Crystals of three elements: net spin moment per atom and longitudinal speed of sound

This section reports the net spin moment per atom and longitudinal speed of sound of 11 crystals of three elements. The values were computed at the LDA level using the unnamed code. Unlike the other columns, the mean atomic mass comes from the formula alone.

\begin{tabular}{lrrrr}
\hline
crystal & structure & mean atomic mass (u) & net moment per atom (μB) & longitudinal speed of sound (km/s) \\
\hline
CrAuO2 & C2/m & 70.24 & 0.00 & 5.107 \\
NaCrO2 & C2/m & 26.75 & 0.00 & 7.485 \\
LiCrO2 & C2/m & 22.73 & 0.00 & 7.534 \\
LaFeO3 & cubic perovskite & 48.55 & 0.51 & 6.812 \\
CoNiPt4 & P4/mmm & 149.66 & 0.61 & 4.760 \\
Cr2Pd3Pt3 & Fmmm & 126.06 & 0.62 & 5.184 \\
Mn3Ge2Pb & P6/mmm & 86.21 & 0.90 & 5.344 \\
V2Mn2O7 & C2/m & 29.43 & 0.91 & 6.951 \\
MnZnS2 & P4/mmm & 46.11 & 1.00 & 5.562 \\
MnCo2Si & Heusler & 50.22 & 1.25 & 7.297 \\
MnCo2Sb & Heusler & 73.64 & 1.36 & 5.119 \\
\hline
\end{tabular}

The mean atomic mass and the longitudinal speed of sound tend to move in opposite directions. The tendency does not hold for Cr2Pd3Pt3 and CrAuO2. Of the two, Cr2Pd3Pt3 has the higher mean atomic mass, at 126.06 u compared with 70.24 u. Its longitudinal speed of sound, however, is higher: 5.184 km/s compared with 5.107 km/s. The longitudinal speed of sound ranges from 4.760 km/s for CoNiPt4 to 7.534 km/s for LiCrO2. The 5 crystals that contain oxygen have a mean longitudinal speed of sound of 6.778 km/s. For the others, the mean is 5.544 km/s.